I ran optB88-vdW calculations in SIESTA 5.4.2 for 11 crystals of space group R-3m, and the table below gives the density, maximum atomic spin moment and volume per atom that came out of them.

| crystal | density (g/cm³) | max. spin moment of an atom (μB) | volume per atom (Å³) |
|---|---|---|---|
| MnBi2Te4 | 7.09 | 4.36 | 32.9 |
| MnBi2Se4 | 6.87 | 4.42 | 27.3 |
| MnBi2S4 | 5.92 | 4.40 | 24.1 |
| MnCl2 | 3.09 | 4.62 | 22.6 |
| FeCl2 | 3.35 | 3.57 | 21.0 |
| CoCl2 | 3.50 | 2.51 | 20.5 |
| CuCl2 | 3.71 | 0.45 | 20.1 |
| NaTiS2 | 3.06 | 0.67 | 18.3 |
| Zr2FePd3 | 9.13 | 2.55 | 16.9 |
| CoNi | 9.04 | 1.58 | 10.8 |
| CrMoN2 | 7.57 | 2.57 | 9.7 |

The maximum atomic spin moment ranges from 0.45 μB for CuCl2 up to 4.62 μB for MnCl2. The maximum atomic spin moment and the volume per atom broadly go together here, so that a larger maximum atomic spin moment usually comes with a larger volume per atom. Not every pair fits, though. CrMoN2 has a maximum atomic spin moment of 2.57 μB and CuCl2 one of 0.45 μB, so CrMoN2 is the one with the larger maximum atomic spin moment, and still its volume per atom of 9.7 Å³ is smaller than the 20.1 Å³ of CuCl2.